Computed density of states near the Fermi level and density for a set of crystals that contain nitrogen

For 7 crystals that contain nitrogen, the density of states near the Fermi level and density were calculated with mBEEF using VASP, and the results are given below.

| crystal | DOS within 0.2 eV of the Fermi level (states/eV per atom) | density (g/cm³) |
|---|---|---|
| ZrHf2WN4 (P3m1) | 0.32 | 12.89 |
| Mg2AuN (R3m) | 0.12 | 7.66 |
| Nb4VC2N3 (P-6m2) | 0.48 | 7.70 |
| TiTaN (P4/nmm) | 0.43 | 10.80 |
| Hf3TiN4 (P4/mmm) | 0.34 | 12.14 |
| Nb4WC2N3 (P-6m2) | 0.34 | 9.64 |
| Zr2TiTaN2 (Amm2) | 0.43 | 8.53 |

At the upper end of the range of density lies ZrHf2WN4 with 12.89 g/cm³. At the lower end lies Mg2AuN with 7.66 g/cm³. From these values, no systematic dependence of the density of states near the Fermi level on the density can be identified.